Listed below are 20 sheets that contain iodine together with their energy above the bulk, mean nearest-neighbour distance and layer spacing. The values come from PET-MAD-S 1.6+D3(BJ) calculations performed in UPET 0.3.1.

\begin{tabular}{lrrrr}
\hline
crystal & form & energy above the bulk (J/m²) & mean nearest-neighbour distance (Å) & layer spacing (Å) \\
\hline
ThTe2I2 & 2 layers & 0.227 & 3.01 & 7.4016 \\
CuI & 5 layers & 0.348 & 2.64 & 6.3415 \\
Ga2Te2ICl & 4 layers & 0.214 & 2.45 & 7.6392 \\
BiI3 & 3 layers & 0.203 & 3.08 & 6.8883 \\
TiIN & 2 layers & 0.362 & 2.27 & 8.8899 \\
MgZnI4 & 2 layers & 0.230 & 2.86 & 6.7819 \\
BiSbS2I2 & 2 layers & 0.514 & 2.74 & 10.2056 \\
SnPb3I8 & 2 layers & 0.183 & 3.22 & 7.0494 \\
ZnAl2P2I2 & 2 layers & 0.297 & 2.39 & 6.0693 \\
Tl2Pt4Bi3I3 & 2 layers & 0.454 & 2.75 & 6.0879 \\
KYI2F2 & 3 layers & 0.650 & 2.63 & 10.8018 \\
CaCdI4 & 4 layers & 0.198 & 3.03 & 6.9257 \\
LaI3 & 2 layers & 0.166 & 3.19 & 7.0784 \\
MgPb3I8 & 2 layers & 0.183 & 3.11 & 7.0279 \\
BiTeI & 2 layers & 0.296 & 3.11 & 7.0177 \\
Be2PI & 3 layers & 0.307 & 2.19 & 6.6550 \\
BiSbI6 & 2 layers & 0.194 & 3.04 & 6.9446 \\
CdI2 & 4 layers & 0.234 & 2.99 & 6.8585 \\
BiIO & 3 layers & 0.281 & 2.68 & 9.0668 \\
PbI2 & 2 layers & 0.186 & 3.24 & 7.0778 \\
\hline
\end{tabular}

The mean nearest-neighbour distances and energies above the bulk broadly run against each other: where the mean nearest-neighbour distance is larger, the energy above the bulk is mostly lower. BiSbS2I2 and ZnAl2P2I2 run counter to this tendency. BiSbS2I2 has the larger mean nearest-neighbour distance of the two, 2.74 Å against 2.39 Å, but a higher energy above the bulk, 0.514 J/m² against 0.297 J/m². A second departure is seen for Tl2Pt4Bi3I3 relative to Ga2Te2ICl: the mean nearest-neighbour distance of Tl2Pt4Bi3I3 is larger, 2.75 Å versus 2.45 Å, whereas its energy above the bulk is higher, 0.454 J/m² versus 0.214 J/m². CuI and KYI2F2 have nearly the same mean nearest-neighbour distance (2.64 Å and 2.63 Å) but clearly different energies above the bulk (0.348 J/m² and 0.650 J/m²).